The table lists 10 crystals that contain nickel together with their transverse speed of sound, density, Young's modulus and formation energy, calculated with MACE-MPA-0 in MACE 0.3.16.

| crystal | structure | transverse speed of sound (km/s) | density (g/cm³) | Young's modulus (GPa) | formation energy (eV/atom) |
|---|---|---|---|---|---|
| CoNiB2 | P2_1/m | 4.0 | 7.32 | 303 | -0.2979 |
| Al3CoNiRu | P4mm | 3.9 | 6.65 | 254 | -0.6464 |
| Co2NiPt5Si8 | Cm | 2.8 | 10.21 | 209 | -0.6361 |
| NiPtRu2Si3Ge | Pm | 3.0 | 9.01 | 205 | -0.5269 |
| Co4NiSi10 | R-3m | 3.8 | 4.89 | 184 | -0.4720 |
| HfFeNi | Imma | 2.5 | 11.52 | 183 | -0.3799 |
| Zn2NiPt3 | C2/m | 2.1 | 15.13 | 177 | -0.4031 |
| VCoNiSi6 | I4mm | 3.5 | 4.48 | 149 | -0.3016 |
| CoNiRuSi6 | Imm2 | 2.5 | 5.15 | 89 | -0.3984 |
| NiPd5Sn8 | P1 | 1.8 | 8.80 | 80 | -0.4296 |

A higher Young's modulus goes, as a rule, with a higher transverse speed of sound. A counterexample is provided by Co2NiPt5Si8 and Co4NiSi10. The Young's modulus is 209 GPa for Co2NiPt5Si8 and 184 GPa for Co4NiSi10, so that of Co2NiPt5Si8 is higher. The transverse speed of sound is 2.8 km/s for Co2NiPt5Si8 and 3.8 km/s for Co4NiSi10, so that of Co2NiPt5Si8 is lower.

With respect to the transverse speed of sound, the extremes are CoNiB2 at 4.0 km/s and NiPd5Sn8 at 1.8 km/s. Although the Young's modulus of Co4NiSi10 (184 GPa) is close to that of HfFeNi (183 GPa), their transverse speed of sound differs markedly: 3.8 km/s against 2.5 km/s.